Computed elastic constant C33, density and formation energy for crystals that contain silicon

We calculated the elastic constant C33, density and formation energy of 10 crystals that contain silicon with PET-OMAD-S in UPET 0.3.1. The results are collected in the table.

| crystal | C33 (GPa) | density (g/cm³) | formation energy (eV/atom) |
|---|---|---|---|
| SiPb3 (P-4m2) | 45 | 7.6 | 0.3797 |
| NbWSi2C4 (P3m1) | 426 | 6.7 | 0.1263 |
| VWSi2C4 (P3m1) | 418 | 6.3 | 0.0945 |
| TiMoSi2 (P-6m2) | 288 | 5.7 | -0.4337 |
| ZnSiN2 (R3m) | 363 | 4.8 | -0.6305 |
| Si3Ge3Sn2 (R3m) | 122 | 4.6 | 0.0949 |
| Si3SnC4 (R3m) | 454 | 4.5 | 0.1121 |
| Si4Ge5Sn (R3m) | 136 | 4.4 | 0.0487 |
| Si4SnC5 (I-4m2) | 346 | 4.3 | 0.0036 |
| SiGe (P-3m1) | 165 | 3.9 | 0.0169 |

- The density does not follow the elastic constant C33 in any clear way here.
- In this set, SiPb3 has the lowest elastic constant C33, 45 GPa, and Si3SnC4 the highest, 454 GPa.
- Crystals that contain carbon, 4 in this table, reach a mean elastic constant C33 of 411 GPa. The remaining crystals have a mean of 186 GPa.